### A table of density and mean nearest-neighbour distance for crystals of two elements

For 9 crystals of two elements, the density and mean nearest-neighbour distance were calculated with EAM in LAMMPS, and the results are collected below. The mean atomic mass listed here follows from the formula and is not an outcome of the calculations.

\begin{tabular}{lrrrr}
\hline
crystal & structure & density (g/cm³) & mean atomic mass (u) & mean nearest-neighbour distance (Å) \\
\hline
AlCu & Pmmn & 5.7 & 45 & 2.515 \\
AlAg & P4/nmm & 6.7 & 67 & 2.850 \\
Fe2Ni3 & C2/m & 9.0 & 58 & 2.433 \\
Ni5Pd3 & I4/mmm & 10.1 & 77 & 2.605 \\
Ag3W & Fm-3m & 12.2 & 127 & 2.818 \\
WMo2 & Cmcm & 13.2 & 125 & 2.729 \\
TaMo & P4/nmm & 13.8 & 138 & 2.780 \\
ZrTa6 & R-3 & 15.0 & 168 & 2.840 \\
ZrAu4 & Pnma & 15.5 & 176 & 2.928 \\
\hline
\end{tabular}

On the whole, the mean atomic mass is higher where the mean nearest-neighbour distance is larger, although the rule is not strict. Not every pair fits, however. Compared with TaMo, AlAg has the larger mean nearest-neighbour distance, 2.850 Å against 2.780 Å, and still its mean atomic mass of 67 u is lower than the 138 u of TaMo.

The comparison of AlAg with ZrTa6 shows that a similar mean nearest-neighbour distance (2.850 Å and 2.840 Å) does not imply a similar mean atomic mass (67 u and 168 u). The mean nearest-neighbour distance ranges from 2.433 Å for Fe2Ni3 up to 2.928 Å for ZrAu4.